The following table contains calculated maximum shift of a host atom, density of states near the Fermi level and outward shift of the neighbours for 10 point defects in crystals that contain niobium. The calculations were done with PBE in VASP 6.6.1.

```
crystal    crystal structure                                                                         defect  max. shift of a host atom (Å)  DOS within 0.4 eV of the Fermi level (states/eV per atom)  mean outward shift of neighbours (Å)
YNbSi4                  Amm2                                                    Y vacancy, cell of 29 atoms                           0.22                                                       0.33                                -0.110
Nb2AlC              P6_3/mmc  Al-on-C antisite, −0.75% biaxial strain in the (0001) plane, cell of 32 atoms                           0.19                                                       0.38                                 0.184
TiNb2CN2                I4mm                                                   Ti vacancy, cell of 29 atoms                           0.12                                                       0.39                                 0.088
TaNbN2                    Cm                                     Nb vacancy (6-fold site), cell of 23 atoms                           0.12                                                       0.25                                 0.087
HfNbAlC                P-3m1                                                   Hf vacancy, cell of 31 atoms                           0.09                                                       0.49                                 0.086
TiTaNbAl9               Fmm2               Al vacancy (next to 8 Al, 1 Nb, 2 Ta and 1 Ti), cell of 35 atoms                           0.06                                                       0.38                                -0.027
NbAlCo2               P4/mmm                                            Al-on-Nb antisite, cell of 32 atoms                           0.04                                                       0.78                                -0.030
NbH2                fluorite                                                    H vacancy, cell of 23 atoms                           0.03                                                       0.36                                -0.025
TaNbC2                  R-3m                                            Ta-on-Nb antisite, cell of 28 atoms                           0.02                                                       0.34                                -0.016
NbWSi4                  C2/m                                             W-on-Nb antisite, cell of 36 atoms                           0.02                                                       0.26                                -0.014
```

For these crystals, knowing the outward shift of the neighbours says little about the maximum shift of a host atom.